All values in the table below are results of calculations with PET-MAD-S 1.6 in UPET. They give the density, formation energy and mean nearest-neighbour distance of 13 crystals of space group Cm that contain sulfur.

| crystal | density (g/cm³) | formation energy (eV/atom) | mean nearest-neighbour distance (Å) |
|---|---|---|---|
| Ag3TeC3S2N3 | 3.289 | 0.24 | 1.59 |
| Hg7Te5SeS | 7.695 | -0.21 | 2.73 |
| Hg3SeS2 | 7.547 | -0.23 | 2.59 |
| Cu2GeS3 | 4.428 | -0.34 | 2.24 |
| MgZnHg6Se2S6 | 6.639 | -0.48 | 2.49 |
| Mg2Hg3Te4S | 6.106 | -0.60 | 2.71 |
| RbKCu6S4 | 4.808 | -0.60 | 2.44 |
| Cd7Te5SeS | 5.575 | -0.63 | 2.72 |
| Zn7Te5SeS | 5.457 | -0.67 | 2.52 |
| Zn2CdHgS4 | 5.272 | -0.74 | 2.39 |
| InCd2SbS4Br2 | 4.613 | -0.75 | 2.59 |
| AlGaIn2S6 | 3.861 | -0.86 | 2.38 |
| CaMg2CdS4 | 2.699 | -1.56 | 2.49 |

Crystals with a higher density tend to have a larger mean nearest-neighbour distance as well. Of Cu2GeS3 and CaMg2CdS4, it is Cu2GeS3 that has the higher density (4.428 g/cm³, against 2.699 g/cm³ for CaMg2CdS4). Its mean nearest-neighbour distance, however, is smaller: 2.24 Å against 2.49 Å. With respect to the density, the extremes are Hg7Te5SeS at 7.695 g/cm³ and CaMg2CdS4 at 2.699 g/cm³.